Results for crystals that contain nitrogen: mean nearest-neighbour distance, formation energy and density

This step of the workflow collects the mean nearest-neighbour distance, formation energy and density of 11 crystals that contain nitrogen, each calculated with r2SCAN+D3(BJ)-ATM using the unnamed code.

```
crystal             mean nearest-neighbour distance (Å)  formation energy (eV/atom)  density (g/cm³)
Sc3AlN4 (R-3m)                                    2.179                       -2.01            4.299
HfN (rock salt)                                   2.259                       -1.93           13.870
Y2ScInN4 (C2/m)                                   2.329                       -1.54            6.180
Sc2AlInN4 (Cm)                                    2.155                       -1.38            5.498
ZrNbCN (P4/mmm)                                   2.246                       -1.24            7.459
Zr3AlN (Cmcm)                                     2.390                       -1.12            6.027
ScInN2 (P3m1)                                     2.114                       -1.03            5.260
AlGaB10As2N10 (P1)                                1.531                       -0.96            2.742
ScIn5N6 (P31m)                                    2.131                       -0.43            6.369
HC4IN (P-1)                                       1.373                        0.17            2.956
ZnSiN2 (P-6m2)                                    1.801                        0.32            4.417
```

Across most of the table, the crystals with a higher density are also the ones with a larger mean nearest-neighbour distance. Zr3AlN and ZrNbCN are one counterexample. The density of ZrNbCN (7.459 g/cm³) is higher than that of Zr3AlN (6.027 g/cm³), but the mean nearest-neighbour distance of ZrNbCN (2.246 Å) is smaller than that of Zr3AlN (2.390 Å). The density ranges from 2.742 g/cm³ for AlGaB10As2N10 to 13.870 g/cm³ for HfN.